**Calculated volume per atom and density for crystals of space group Cmcm**

The table lists the volume per atom and density of 8 crystals of space group Cmcm, all calculated with PBE in VASP. Volumes from PBE are usually slightly larger than measured ones, and densities correspondingly slightly lower.

| crystal | volume per atom (Å³) | density (g/cm³) |
|---|---|---|
| SnPb2Se3 | 29.47 | 7.2 |
| SiB | 10.36 | 3.1 |
| NaI | 38.80 | 3.2 |
| GaH | 12.33 | 4.8 |
| Co | 10.85 | 9.0 |
| La2Zn5Si | 20.67 | 6.4 |
| RuAs3 | 22.82 | 5.9 |
| HfTa | 20.95 | 14.2 |

Looking at volume per atom, the range runs from 10.36 Å³ for SiB up to 38.80 Å³ for NaI. Knowing the density here tells you little about the volume per atom. Density follows from two numbers, the mean atomic mass and the volume per atom. Mass in u over volume in Å³, times 1.6605, gives the density in g/cm³.